# Mean nearest-neighbour distance and density of states near the Fermi level calculated for crystals that contain niobium

The values in the table were obtained from r2SCAN calculations in VASP and cover the mean nearest-neighbour distance and density of states near the Fermi level of 13 crystals that contain niobium. The mean atomic mass was derived from the formula of each crystal rather than calculated.

| crystal | mean nearest-neighbour distance (Å) | mean atomic mass (u) | DOS within 0.2 eV of the Fermi level (states/eV per atom) |
|---|---|---|---|
| ZrNbZn2 (Amm2) | 2.6393 | 78.7 | 0.9 |
| NbAg5Sn2 (Pmm2) | 2.8688 | 108.7 | 0.5 |
| HfNb2N3 (P-3m1) | 2.2137 | 67.7 | 0.4 |
| Ta2Nb3C2N3 (Amm2) | 2.2300 | 70.7 | 0.5 |
| NbMo3 (R-3m) | 2.7578 | 95.2 | 0.5 |
| Ta3NbO5 (Cm) | 2.1146 | 79.5 | 0.3 |
| NbWCN (Pmm2) | 2.2090 | 75.7 | 0.1 |
| TaNb3VN5 (Cm) | 2.1644 | 58.1 | 0.1 |
| HfNbPb2O6 (P4/mmm) | 2.2010 | 78.2 | 0.4 |
| TaNb4P5 (Amm2) | 2.5395 | 70.7 | 0.2 |
| NbAs (WC type) | 2.6279 | 83.9 | 0.2 |
| NbV3SiC3 (Immm) | 2.0986 | 38.7 | 0.7 |
| TaNbWP3 (Cm) | 2.4896 | 91.8 | 0.3 |

Crystals with a larger mean nearest-neighbour distance mostly had a higher mean atomic mass as well. The tendency did not hold for Ta2Nb3C2N3 and Ta3NbO5. Although the mean nearest-neighbour distance of Ta2Nb3C2N3 was larger (2.2300 Å, compared with 2.1146 Å), its mean atomic mass came out lower (70.7 u, compared with 79.5 u). In this set, the mean nearest-neighbour distance was largest for NbAg5Sn2, with 2.8688 Å, and smallest for NbV3SiC3, with 2.0986 Å.